Below are density of states near the Fermi level and mean nearest-neighbour distance of 9 crystals of space group P6/mmm. The values come from optB88-vdW calculations run in CP2K 2026.2. Atomic masses were taken from the formulas. They are not calculation output.

\begin{tabular}{lrrr}
\hline
crystal & DOS within 0.2 eV of the Fermi level (states/eV per atom) & mean atomic mass (u) & mean nearest-neighbour distance (Å) \\
\hline
TiB2 & 0.14 & 23.2 & 1.96 \\
NbB2 & 0.36 & 38.2 & 2.02 \\
SrGa2 & 0.46 & 75.7 & 2.84 \\
VB2 & 0.42 & 24.2 & 1.92 \\
ZrP2 & 0.68 & 51.1 & 2.58 \\
HfB2 & 0.10 & 66.7 & 2.05 \\
TaB2 & 0.35 & 67.5 & 2.00 \\
AlB2 & 0.13 & 16.2 & 1.95 \\
ZrB2 & 0.10 & 37.6 & 2.07 \\
\hline
\end{tabular}

Mean nearest-neighbour distance ranges from 1.92 Å for VB2 to 2.84 Å for SrGa2. A higher mean atomic mass generally goes with a larger mean nearest-neighbour distance, though not in every case.

An exception: TaB2 has a higher mean atomic mass than ZrB2 (67.5 u, 37.6 u), while its mean nearest-neighbour distance of 2.00 Å is smaller than the 2.07 Å of ZrB2. No monotonic trend in mean nearest-neighbour distance down the group: TiB2 1.96 Å, ZrB2 2.07 Å, HfB2 2.05 Å.